Results for point defects in crystals that contain calcium: maximum shift of a host atom, defect formation energy and outward shift of the neighbours

Below are calculated values of maximum shift of a host atom, defect formation energy and outward shift of the neighbours for 10 point defects in crystals that contain calcium. All calculations used PBE in Quantum ESPRESSO 7.5.

```
crystal    crystal structure                                                               defect  max. shift of a host atom (Å)  defect formation energy (eV)  mean outward shift of neighbours (Å)
SrCaCu2O4             I4/mmm                                  Cu-on-Sr antisite, cell of 32 atoms                           0.18                         6.585                                -0.076
CaAlF5                  C2/c                            F vacancy (site 1 of 3), cell of 27 atoms                           0.06                         6.646                                -0.048
CaAl2            cubic Laves                                  Al-on-Ca antisite, cell of 24 atoms                           0.12                         0.602                                -0.024
CaCN2                   R-3m                                    N-on-C antisite, cell of 32 atoms                           0.02                         3.638                                -0.003
CaSc2CO2              I4/mmm                                          O vacancy, cell of 29 atoms                           0.05                         6.154                                 0.037
Ca2NF                   R-3m                                          N vacancy, cell of 27 atoms                           0.33                         3.474                                 0.118
CaF2                  I4/mmm  Ca vacancy, +1% biaxial strain in the (001) plane, cell of 23 atoms                           0.19                        13.488                                 0.188
SrCaC2O6              Pmc2_1                                         Ca vacancy, cell of 39 atoms                           0.43                         8.826                                 0.274
CaZnF4                I4_1/a                                         Ca vacancy, cell of 23 atoms                           0.56                        13.394                                 0.296
CaV2O6                  C2/m                            O vacancy (site 3 of 3), cell of 26 atoms                           0.30                         4.246                                 0.303
```

- Crystals with a larger outward shift of the neighbours mostly have a larger maximum shift of a host atom as well.
- The tendency does not hold for the N-on-C antisite in CaCN2 and the Cu-on-Sr antisite in SrCaCu2O4. Although the N-on-C antisite in CaCN2 has the larger outward shift of the neighbours, -0.003 Å against -0.076 Å, its maximum shift of a host atom of 0.02 Å is smaller than the 0.18 Å of the Cu-on-Sr antisite in SrCaCu2O4.
- The O vacancy in CaSc2CO2 also runs against the tendency. Its outward shift of the neighbours is larger than that of the Al-on-Ca antisite in CaAl2 (0.037 Å against -0.024 Å), yet its maximum shift of a host atom is smaller than that of the Al-on-Ca antisite in CaAl2 (0.05 Å against 0.12 Å).
- The extremes of maximum shift of a host atom are 0.56 Å for the Ca vacancy in CaZnF4 and 0.02 Å for the N-on-C antisite in CaCN2.

Conventions: neutral defects, atoms exchanged with the pure elements.